## Computed minimum direct gap, ionisation energy and electron affinity for sheets that contain tellurium

Calculated values of the minimum direct gap, ionisation energy and electron affinity are reported here for 9 sheets that contain tellurium. All calculations used PBE+D3 as implemented in Quantum ESPRESSO. The crystal structures had been relaxed beforehand with PBE+D3(BJ).

\begin{tabular}{lrrrr}
\hline
crystal & form & minimum direct gap (eV) & ionisation energy (eV) & electron affinity (eV) \\
\hline
Bi2Te2S & single layer & 1.233 & 5.388 & 4.42 \\
BiSbTeSe2 & 3 layers & 0.485 & 5.259 & 4.77 \\
Bi3SbTe6 & single layer & 1.163 & 5.217 & 4.28 \\
Sb2TeSe2 & 2 layers & 0.468 & 5.074 & 4.63 \\
Bi2Te2Se & 3 layers & 0.386 & 5.037 & 4.65 \\
Bi2Te3 & 2 layers & 0.595 & 4.972 & 4.41 \\
Ga2TeSe & 2 layers & 1.111 & 4.970 & 3.90 \\
BiSbTe2Se & 2 layers & 0.502 & 4.879 & 4.45 \\
BiSbTe3 & 2 layers & 0.493 & 4.796 & 4.34 \\
\hline
\end{tabular}

The table shows electron affinity and minimum direct gap moving in opposite directions: where the electron affinity is larger, the minimum direct gap is mostly smaller. The tendency does not hold for Bi2Te2S compared with Ga2TeSe. Although the electron affinity of Bi2Te2S is larger, 4.42 eV as opposed to 3.90 eV, its minimum direct gap of 1.233 eV is larger than the 1.111 eV of Ga2TeSe.